### Table of electron affinity, ionisation energy and band gap for films with (100) faces

For 18 films with (100) faces I computed the electron affinity, ionisation energy and band gap with HSE06@PBE. The calculations were carried out in GPAW, and the table summarizes the results. I took the crystal structures from earlier relaxations performed with PBEsol.

<table>
<tr><th>crystal</th><th>crystal structure</th><th>film</th><th>electron affinity (eV)</th><th>ionisation energy (eV)</th><th>band gap (eV)</th></tr>
<tr><td>Si3Ge(100)</td><td>Pmn2_1</td><td>7.8 Å, H-capped</td><td>3.17</td><td>5.0</td><td>1.8</td></tr>
<tr><td>Al2GaP3(100)</td><td>Imm2</td><td>7.7 Å</td><td>4.03</td><td>6.1</td><td>2.1</td></tr>
<tr><td>SiGeO4(100)</td><td>Cmmm</td><td>9.1 Å</td><td>4.67</td><td>9.2</td><td>4.5</td></tr>
<tr><td>Zn5Te4Se(100)</td><td>I-4</td><td>4.7 Å</td><td>3.32</td><td>6.1</td><td>2.8</td></tr>
<tr><td>Bi2Se3(100)</td><td>Pnma</td><td>17.5 Å</td><td>4.11</td><td>5.6</td><td>1.5</td></tr>
<tr><td>Bi2Se2O(100)</td><td>P4/nmm</td><td>8.1 Å</td><td>4.32</td><td>5.7</td><td>1.4</td></tr>
<tr><td>YTaO4(100)</td><td>P2_1</td><td>10.2 Å</td><td>3.12</td><td>8.0</td><td>4.9</td></tr>
<tr><td>LiBiTeSe(100)</td><td>Pmn2_1</td><td>6.7 Å</td><td>4.10</td><td>5.2</td><td>1.1</td></tr>
<tr><td>InAlN2(100)</td><td>Pmn2_1</td><td>8.2 Å</td><td>3.98</td><td>6.2</td><td>2.3</td></tr>
<tr><td>Si3GeSn2(100)</td><td>Imm2</td><td>6.2 Å, H-capped</td><td>3.28</td><td>5.0</td><td>1.7</td></tr>
<tr><td>GaIn2P3(100)</td><td>I-4m2</td><td>10.1 Å</td><td>3.96</td><td>5.5</td><td>1.6</td></tr>
<tr><td>Ba2ZrS4(100)</td><td>I4/mmm</td><td>4.9 Å</td><td>2.51</td><td>5.4</td><td>2.9</td></tr>
<tr><td>NaN3(100)</td><td>C2/m</td><td>17.7 Å</td><td>0.91</td><td>6.3</td><td>5.4</td></tr>
<tr><td>GaAlP2(100)</td><td>Pmn2_1</td><td>7.7 Å</td><td>3.57</td><td>6.2</td><td>2.6</td></tr>
<tr><td>SiO2(100)</td><td>I4_1/amd</td><td>5.3 Å</td><td>2.28</td><td>8.2</td><td>5.9</td></tr>
<tr><td>HfGeO4(100)</td><td>I-4m2</td><td>5.7 Å</td><td>3.43</td><td>7.7</td><td>4.3</td></tr>
<tr><td>HfSiO4(100)</td><td>Pmn2_1</td><td>6.0 Å</td><td>2.62</td><td>8.4</td><td>5.8</td></tr>
<tr><td>ZrSe2(100)</td><td>Pca2_1</td><td>10.0 Å</td><td>2.76</td><td>4.4</td><td>1.6</td></tr>
</table>

I find the largest band gap for SiO2(100) (5.9 eV) and the smallest band gap for LiBiTeSe(100) (1.1 eV). I observe a general tendency for the ionisation energy to be higher in crystals whose band gap is larger, with some exceptions. The trend breaks down for Si3Ge(100) relative to Bi2Se2O(100). Its band gap is larger, at 1.8 eV against 1.4 eV, but its ionisation energy is lower, at 5.0 eV against 5.7 eV. The 6 crystals that contain oxygen have a mean band gap of 4.5 eV, compared with 2.3 eV for the remaining ones.